## Silicon vacancies, calculated maximum atomic spin moment and gap between filled and empty levels

Entries: 6 silicon vacancies. For each, maximum atomic spin moment and gap between filled and empty levels as calculated with r2SCAN (unnamed code). Before the runs, all structures had been relaxed with PBE.

```
crystal    crystal structure                                      defect  max. spin moment of an atom (μB)  gap between filled and empty levels (eV)
SiO2                    Imma                Si vacancy, cell of 35 atoms                             0.745                                      1.06
Si3Ge3N8                  Pm  Si vacancy (site 2 of 3), cell of 41 atoms                             0.658                                      0.76
ZrHfSi2O8                 Pm  Si vacancy (site 2 of 2), cell of 23 atoms                             1.214                                      0.13
Hf2SiSnO8              I-4m2                Si vacancy, cell of 47 atoms                             0.732                                      1.18
Si2GeO6                   C2                Si vacancy, cell of 35 atoms                             0.861                                      0.75
Si                      Cmcm  Si vacancy (site 2 of 3), cell of 35 atoms                             0.209                                      0.00
```

Gap between filled and empty levels and maximum atomic spin moment show no consistent trend here. The Si vacancy in ZrHfSi2O8 has the largest maximum atomic spin moment in the table, 1.214 μB. The Si vacancy in Si has the smallest, 0.209 μB.